### Elastic constant C13, minimum direct gap and shear modulus for crystals that contain tin

Calculated elastic constant C13, minimum direct gap and shear modulus for 9 crystals that contain tin are given in the table. The calculations used PBEsol as implemented in VASP 6.6.1. Unlike the other columns, the mean atomic mass is taken from the formula rather than from any calculation.

```
crystal           C13 (GPa)  minimum direct gap (eV)  shear modulus (GPa)  mean atomic mass (u)
ZrSnSe4 (I-4)          14.4                    1.064                  6.3                 87.64
NaSnAs (P6_3mc)        16.8                    0.498                 17.5                 72.21
CaSnO2 (P4mm)          19.5                    1.792                 10.7                 47.70
Si3GeSn2 (I-4m2)       46.3                    0.199                 42.6                 65.72
Si2Sn (I-4m2)          49.1                    0.246                 43.2                 58.29
Si2SnC3 (P6_3mc)       61.8                    2.383                133.7                 35.15
Si2SnC3 (P3m1)         64.8                    2.386                133.9                 35.15
GeSnO4 (I4_1/a)       123.2                    1.235                 55.8                 42.56
HfSnO4 (P-42_1m)      154.0                    2.552                 95.0                 60.20
```

As a rule, though not without exceptions, a higher shear modulus goes together with a higher elastic constant C13 in this table. One departure from the trend: Si2SnC3 (P6_3mc) has a higher shear modulus than GeSnO4 (133.7 GPa versus 55.8 GPa), while its elastic constant C13 is lower (61.8 GPa versus 123.2 GPa). Of the crystals listed, 4 contain silicon. Their mean shear modulus is 88.3 GPa, while the others have a mean of 37.1 GPa.